The data cover 12 crystals of space group Pmm2. For each one the table gives the mean nearest-neighbour distance, estimated Vickers hardness and transverse speed of sound. We calculated them with PET-OMat-S, using UPET.

```json
[
  {"crystal": "AlGa2InSb4", "mean nearest-neighbour distance (Å)": 2.717, "estimated Vickers hardness (GPa)": 3.6, "transverse speed of sound (km/s)": 2.185},
  {"crystal": "AlGaIn2Sb2As2", "mean nearest-neighbour distance (Å)": 2.620, "estimated Vickers hardness (GPa)": 3.9, "transverse speed of sound (km/s)": 2.269},
  {"crystal": "AlIn5As4P2", "mean nearest-neighbour distance (Å)": 2.562, "estimated Vickers hardness (GPa)": 4.4, "transverse speed of sound (km/s)": 2.450},
  {"crystal": "AlGaInAs3", "mean nearest-neighbour distance (Å)": 2.527, "estimated Vickers hardness (GPa)": 4.9, "transverse speed of sound (km/s)": 2.618},
  {"crystal": "Ga4SbAs3", "mean nearest-neighbour distance (Å)": 2.517, "estimated Vickers hardness (GPa)": 5.3, "transverse speed of sound (km/s)": 2.624},
  {"crystal": "AlGaSbAs", "mean nearest-neighbour distance (Å)": 2.559, "estimated Vickers hardness (GPa)": 5.0, "transverse speed of sound (km/s)": 2.692},
  {"crystal": "Al2In2SbAsP2", "mean nearest-neighbour distance (Å)": 2.511, "estimated Vickers hardness (GPa)": 4.7, "transverse speed of sound (km/s)": 2.698},
  {"crystal": "AlGaIn2As2P2", "mean nearest-neighbour distance (Å)": 2.479, "estimated Vickers hardness (GPa)": 5.1, "transverse speed of sound (km/s)": 2.750},
  {"crystal": "AlInAsP", "mean nearest-neighbour distance (Å)": 2.475, "estimated Vickers hardness (GPa)": 5.2, "transverse speed of sound (km/s)": 2.881},
  {"crystal": "Al3Ga3As2P4", "mean nearest-neighbour distance (Å)": 2.405, "estimated Vickers hardness (GPa)": 6.7, "transverse speed of sound (km/s)": 3.528},
  {"crystal": "AlGa3P3N", "mean nearest-neighbour distance (Å)": 2.233, "estimated Vickers hardness (GPa)": 8.6, "transverse speed of sound (km/s)": 3.794},
  {"crystal": "Al5GaAsP5", "mean nearest-neighbour distance (Å)": 2.390, "estimated Vickers hardness (GPa)": 6.9, "transverse speed of sound (km/s)": 4.035}
]
```

The table shows a trend. Where the mean nearest-neighbour distance is larger, the transverse speed of sound is mostly lower. The trend does not hold for AlGaSbAs and AlGaInAs3. Mean nearest-neighbour distance: 2.559 Å for AlGaSbAs, 2.527 Å for AlGaInAs3. Transverse speed of sound: 2.692 km/s for AlGaSbAs, 2.618 km/s for AlGaInAs3. So AlGaSbAs has the larger mean nearest-neighbour distance, but its transverse speed of sound is higher. The 7 crystals that contain indium have a mean transverse speed of sound of 2.550 km/s. The others have a mean of 3.335 km/s.